## Computed net spin moments per atom of crystals that contain germanium

For 14 crystals that contain germanium, the table gives the net spin moments per atom, as calculated with r2SCAN in VASP. The geometries used here come from a relaxation with PBEsol. The column of mean atomic mass is derived from the formula alone.

```
crystal             mean atomic mass (u)  net moment per atom (μB)
FeGe2 (I4/mcm)                      67.0                      0.00
Hf3Co3Si2Ge (P-6)                   93.5                      0.12
CeCu2Ge2 (I4/mmm)                   82.5                      0.15
VGeO4 (P-42_1m)                     31.3                      0.17
CeAg2Ge2 (I4/mmm)                  100.2                      0.19
TiCo6SiGe5 (P6mm)                   61.0                      0.28
ZnCo4Ge3 (R3)                       64.9                      0.29
Co6Ni2SiGe3 (P3m1)                  59.7                      0.42
MnGe (P2_13)                        63.8                      1.11
Mn2GeB (Pmn2_1)                     48.3                      1.13
MnRhGe (P-62m)                      76.8                      1.34
EuGeN2 (P3m1)                       63.2                      1.68
Fe6RuGe (P4/mmm)                    63.6                      2.04
Eu2AuGe (Heusler)                  143.4                      3.38
```

Of all entries, Eu2AuGe has the largest net spin moment per atom and FeGe2 the smallest: 3.38 μB and 0.00 μB. In this table, net spin moment per atom and mean atomic mass show no clear relation.